For 14 point defects in crystals that contain silicon, the table gives the density of states near the Fermi level and change in volume per atom as we calculate them with PBE, using VASP.

```
crystal	crystal structure	defect	DOS within 0.4 eV of the Fermi level (states/eV per atom)	change in volume (%)
Si2Ge5Sn	R3m	25% Sb	0.22	4.51
TaSiAs	P4/nmm	12.5% Zr	0.26	1.25
CoNiSi4	R-3m	12.5% Al	0.27	1.48
TiSiGe	F222	25% Nb	0.31	0.59
NiSi2	R-3m	6.25% Sb, −2% biaxial strain in the (111) plane	0.34	3.72
WSiC2	P3m1	B-doped, cell of 32 atoms	0.35	-1.86
ZrTiSi4	F222	16.7% Hf	0.36	-0.32
TiSi2	Fddd	8.33% Hf	0.36	1.27
NiPt4Si5	P3m1	20% Al	0.37	0.36
TiSi	Pnma	12.5% Ge	0.43	1.05
TaSiC2	P-4m2	P-doped, cell of 32 atoms	0.45	2.67
Ti2NiPtSi4	Pm	6.25% Bi	0.53	3.44
Ti2SiGe	Cmmm	25% Nb	0.61	2.06
Ta3Si	Pm-3n	25% Bi	0.73	4.32
```

For these crystals, the density of states near the Fermi level tells us little about the change in volume per atom: the two show no clear relation. B-doped WSiC2 gives the smallest change in volume per atom we find in this table, -1.86 %, while Si2Ge5Sn with 25% Sb gives the largest change in volume per atom, 4.51 %.